### Calculated transverse speed of sound and Young's modulus of crystals that contain magnesium

For 11 crystals that contain magnesium we computed the transverse speed of sound and Young's modulus at the MACE-MPA-0 level in MACE. The results are given in the following table.

```
crystal         structure  transverse speed of sound (km/s)  Young's modulus (GPa)
Mg4TeSe2S              Pm                              2.28                  43.02
MgSe             wurtzite                              2.37                  47.59
LiMg2Hg           Heusler                              1.84                  47.98
LaMg2Mn            P4/mmm                              2.27                  53.99
MgCuO2                 Cm                              2.65                  80.55
Mg2Ge        antifluorite                              3.29                  82.53
MgTi2ZnO6              Cm                              3.54                 126.79
CaMgSn2O6              R3                              3.48                 162.56
Mg4HfSnO8            C2/m                              3.63                 175.21
Mg4HfTiO8            C2/m                              3.97                 189.11
Mg2Fe3Co3C2         P-4m2                              3.63                 212.05
```

On the whole, the transverse speed of sound goes up with the Young's modulus: where the Young's modulus is higher, the transverse speed of sound is mostly higher too. For LiMg2Hg against Mg4TeSe2S it works the other way: the higher Young's modulus belongs to LiMg2Hg (47.98 GPa against 43.02 GPa), but the transverse speed of sound of LiMg2Hg is lower (1.84 km/s against 2.28 km/s). If we take only the 5 crystals that contain oxygen, the mean transverse speed of sound is 3.45 km/s. For the rest it is 2.61 km/s. The highest transverse speed of sound in the table belongs to Mg4HfTiO8 (3.97 km/s), and the lowest to LiMg2Hg (1.84 km/s).